**Computed formation energy, density and lattice parameter a: crystals of space group Pm-3m that contain nitrogen**

Using the unnamed code with PBEsol, we computed formation energy, density and lattice parameter a for 11 crystals of space group Pm-3m that contain nitrogen. The values follow. The column of mean atomic mass needs no calculation, since the formula fixes it.

```json
[
  {"crystal": "Hf3SiN4", "formation energy (eV/atom)": -1.29, "density (g/cm³)": 11.4, "a (Å)": 4.487, "mean atomic mass (u)": 77.4},
  {"crystal": "Lu3ZrN4", "formation energy (eV/atom)": -1.96, "density (g/cm³)": 11.1, "a (Å)": 4.649, "mean atomic mass (u)": 84.0},
  {"crystal": "HfNb3CN3", "formation energy (eV/atom)": -1.22, "density (g/cm³)": 9.8, "a (Å)": 4.428, "mean atomic mass (u)": 63.9},
  {"crystal": "Ho3YN4", "formation energy (eV/atom)": -1.76, "density (g/cm³)": 9.5, "a (Å)": 4.819, "mean atomic mass (u)": 80.0},
  {"crystal": "Zr3WN4", "formation energy (eV/atom)": -1.43, "density (g/cm³)": 9.5, "a (Å)": 4.484, "mean atomic mass (u)": 64.2},
  {"crystal": "ZrIn3N4", "formation energy (eV/atom)": -0.21, "density (g/cm³)": 8.0, "a (Å)": 4.667, "mean atomic mass (u)": 61.5},
  {"crystal": "Zr3NbN4", "formation energy (eV/atom)": -1.73, "density (g/cm³)": 7.7, "a (Å)": 4.509, "mean atomic mass (u)": 52.8},
  {"crystal": "NbV3N4", "formation energy (eV/atom)": -1.12, "density (g/cm³)": 6.9, "a (Å)": 4.170, "mean atomic mass (u)": 37.7},
  {"crystal": "Ti4CN3", "formation energy (eV/atom)": -1.70, "density (g/cm³)": 5.4, "a (Å)": 4.224, "mean atomic mass (u)": 30.7},
  {"crystal": "Sc3InN", "formation energy (eV/atom)": -1.23, "density (g/cm³)": 5.1, "a (Å)": 4.416, "mean atomic mass (u)": 52.7},
  {"crystal": "Sc3AlN4", "formation energy (eV/atom)": -1.78, "density (g/cm³)": 4.3, "a (Å)": 4.389, "mean atomic mass (u)": 27.2}
]
```

Crystals whose mean atomic mass is higher tend to have a larger lattice parameter a as well. This does not hold for Hf3SiN4 and ZrIn3N4. Although Hf3SiN4 has the higher mean atomic mass (77.4 u against 61.5 u), its lattice parameter a of 4.487 Å is smaller than the 4.667 Å of ZrIn3N4. With 4.819 Å, Ho3YN4 tops the table in lattice parameter a. At the bottom is NbV3N4, with 4.170 Å.